Using GPAW 26.7.0 with r2SCAN, the volume per atom and density were computed for 9 crystals of the CsCl type. The table below summarises the results.

| crystal | volume per atom (Å³) | density (g/cm³) |
|---|---|---|
| AgCl | 19.5 | 6.10 |
| BiSb | 29.2 | 9.40 |
| LuCd | 24.1 | 9.91 |
| InRh | 16.6 | 10.91 |
| ScPt | 17.8 | 11.19 |
| LiPt | 12.7 | 13.20 |
| HfRh | 17.3 | 13.47 |
| TiOs | 14.7 | 13.49 |
| PtRu | 14.8 | 16.60 |

The volume per atom ranged from 12.7 Å³ for LiPt to 29.2 Å³ for BiSb. The volume per atom and the density generally moved in opposite directions: a larger volume per atom mostly went with a lower density. This tendency did not hold for PtRu and LiPt. Although PtRu had the larger volume per atom (14.8 Å³ against 12.7 Å³), its density of 16.60 g/cm³ was higher than the 13.20 g/cm³ of LiPt. The larger volume per atom of PtRu did not make it less dense than LiPt, because its mean atomic mass of 148.1 u exceeded the 101.0 u of LiPt by enough to outweigh the extra volume. The 3 crystals that contain platinum had a mean volume per atom of 15.1 Å³, compared with 20.2 Å³ for the others.